## Crystals that contain carbon: formation energy and volume per atom

Using GPAW 26.7.0 with r2SCAN+D3(BJ), we calculated the formation energy and volume per atom of 6 crystals that contain carbon. The results are tabulated here.

| crystal | formation energy (eV/atom) | volume per atom (Å³) |
|---|---|---|
| GeC (rock salt) | 1.1951 | 10.10 |
| PbH9C3I (P2_1/m) | -0.1395 | 12.86 |
| SrC2 (I4/mmm) | -0.1935 | 18.78 |
| SnH9C3I (P2_1/m) | -0.2124 | 13.08 |
| Hf2CS2 (I4/mmm) | -1.0701 | 20.42 |
| Zr2CS2 (I4/mmm) | -1.0939 | 20.56 |

Formation energies range from -1.0939 eV/atom for Zr2CS2 to 1.1951 eV/atom for GeC. Where the volume per atom is larger, the formation energy is usually lower. This does not hold for SrC2 and SnH9C3I: SrC2 has the larger volume per atom (18.78 Å³ against 13.08 Å³), but its formation energy is higher (-0.1935 eV/atom against -0.2124 eV/atom).